Calculated maximum zone-centre phonon frequency without LO shift, volume per atom and Poisson's ratio of crystals of space group P-1 that contain oxygen

Each row of the table is one of 15 crystals of space group P-1 that contain oxygen. The maximum zone-centre phonon frequency without LO shift, volume per atom and Poisson's ratio are given for each. The calculations used MACE-MPA-0 and were run in MACE.

| crystal | max. phonon at Γ, no LO shift (cm⁻¹) | volume per atom (Å³) | Poisson's ratio |
|---|---|---|---|
| TiSi2GeO8 | 854 | 9.031 | 0.2318 |
| HfSi2GeO8 | 852 | 9.443 | 0.2501 |
| ZrSi2GeO8 | 835 | 9.577 | 0.2521 |
| HfSiGe2O8 | 819 | 9.911 | 0.2531 |
| Li4GeO4 | 728 | 10.321 | 0.2488 |
| LiZnP2HO7 | 1628 | 10.755 | 0.3016 |
| TiSiSn2O8 | 781 | 10.838 | 0.2652 |
| Li4SnO4 | 648 | 10.882 | 0.2709 |
| Ca2MgAs2H4O10 | 2979 | 10.980 | 0.2818 |
| NaLiCu2O4 | 625 | 11.080 | 0.2768 |
| Li3GaMo2As2O14 | 899 | 11.972 | 0.2823 |
| ZnAgP2HO7 | 2599 | 12.046 | 0.2859 |
| HfTiSn2O8 | 746 | 12.129 | 0.2936 |
| Li3InMo2As2O14 | 899 | 12.615 | 0.2850 |
| Sr5Sb3O12 | 710 | 14.782 | 0.2761 |

A rough rule holds in this set. A higher Poisson's ratio tends to come with a larger volume per atom. Treat it as a tendency only. Here is a case that breaks the rule. LiZnP2HO7 has a Poisson's ratio of 0.3016, Sr5Sb3O12 one of 0.2761. So the Poisson's ratio is higher for LiZnP2HO7. Its volume per atom is 10.755 Å³, though, and that is smaller than 14.782 Å³ for Sr5Sb3O12.

Take the series TiSi2GeO8 9.031 Å³, ZrSi2GeO8 9.577 Å³, HfSi2GeO8 9.443 Å³. One element is swapped for the next one down its group. The volume per atom changes, but not in one direction. In this set, Sr5Sb3O12 has the largest volume per atom: 14.782 Å³. TiSi2GeO8 lies at the other end, with 9.031 Å³.